This table holds 7 bismuth-doped crystals. Its columns give the substitution energy and distance to the site's neighbours. All values came from PBEsol calculations in VASP.

| crystal | crystal structure | defect | substitution energy (eV) | mean distance to neighbours (Å) |
|---|---|---|---|---|
| V2Pb3O8 | C2 | Bi-doped, cell of 26 atoms | 1.48 | 2.553 |
| ZrTiPb2O6 | P4mm | Bi-doped, cell of 30 atoms | 1.55 | 2.336 |
| MoSiSn | P3_212 | Bi-doped, cell of 27 atoms | 1.83 | 2.875 |
| ZnCdSn2O6 | R3 | Bi-doped, cell of 40 atoms | 2.42 | 2.232 |
| BeSe | wurtzite | Bi-doped, −3% biaxial strain in the (0001) plane, cell of 36 atoms | 4.12 | 2.397 |
| Ti3VO8 | Cmmm | Bi-doped, cell of 24 atoms | 6.45 | 2.249 |
| SiC | P6_3mc | Bi-doped, cell of 32 atoms | 6.51 | 2.151 |

- Distance to the site's neighbours and substitution energy tended to move in opposite directions. A larger distance to the site's neighbours usually came with a lower substitution energy.
- Bi-doped MoSiSn went against this. Its distance to the site's neighbours was larger than that of Bi-doped V2Pb3O8 (2.875 Å against 2.553 Å). Yet its substitution energy was higher: 1.83 eV against 1.48 eV.
- Compare Bi-doped ZnCdSn2O6 with Bi-doped Ti3VO8. Their distance to the site's neighbours values were close, 2.232 Å and 2.249 Å. Their substitution energy values, 2.42 eV and 6.45 eV, were clearly apart.